**Crystals of space group Im-3m: density, mean nearest-neighbour distance and bulk modulus**

This table holds calculated density, mean nearest-neighbour distance and bulk modulus for 9 crystals of space group Im-3m. The method is r2SCAN, and the program is the unnamed code.

| crystal | density (g/cm³) | mean nearest-neighbour distance (Å) | bulk modulus (GPa) |
|---|---|---|---|
| InSb7 | 7.44 | 3.273 | 58.4 |
| Th4As3P | 10.28 | 3.143 | 103.3 |
| Th4AsP3 | 9.89 | 3.103 | 107.5 |
| Y4InCu3 | 6.08 | 3.084 | 70.3 |
| Li4Mg3Bi | 3.17 | 2.975 | 29.5 |
| Ta7In | 15.70 | 2.873 | 193.1 |
| TaW7 | 18.91 | 2.756 | 305.0 |
| AlGa3Co4 | 8.57 | 2.458 | 202.2 |
| W3MoO12 | 6.38 | 1.897 | 249.6 |

Mean nearest-neighbour distance ranges from 1.897 Å for W3MoO12 to 3.273 Å for InSb7. A higher bulk modulus tends to go with a smaller mean nearest-neighbour distance. Th4As3P and Li4Mg3Bi break the pattern. The bulk modulus of Th4As3P is higher (103.3 GPa against 29.5 GPa), but its mean nearest-neighbour distance is larger (3.143 Å against 2.975 Å).